The table below lists the volume per atom, heat capacity at 300 K and linear thermal expansion coefficient at 300 K of 8 crystals that contain niobium, calculated with PET-OMAD-S in UPET 0.3.1.

\begin{tabular}{lrrr}
\hline
crystal & volume per atom (Å³) & isobaric heat capacity at 300 K (J/(K·mol of atoms)) & linear thermal expansion at 300 K (×10⁻⁶/K) \\
\hline
NbIr (P4/mmm) & 15.56 & 24.41 & 8.53 \\
NbFeAs (half-Heusler) & 15.02 & 22.93 & 6.74 \\
ZrNb3C4 (Pm-3m) & 11.39 & 18.90 & 6.54 \\
NbW (CsCl type) & 16.53 & 23.85 & 6.35 \\
NbRhIr2 (P4/mmm) & 14.50 & 23.99 & 6.35 \\
HfTaNbC3 (I4mm) & 11.35 & 18.80 & 6.29 \\
NbMo3 (P4/mmm) & 15.81 & 23.40 & 5.43 \\
NbVN2 (P-6m2) & 9.58 & 18.10 & 5.30 \\
\hline
\end{tabular}

The volume per atom ranges from 9.58 Å³ for NbVN2 to 16.53 Å³ for NbW. Crystals with a higher heat capacity at 300 K tend to have a larger volume per atom as well, although the relation is not strict. NbIr departs from this tendency: its heat capacity at 300 K is higher than that of NbW (24.41 J/(K·mol of atoms) against 23.85 J/(K·mol of atoms)), yet its volume per atom is smaller (15.56 Å³ against 16.53 Å³).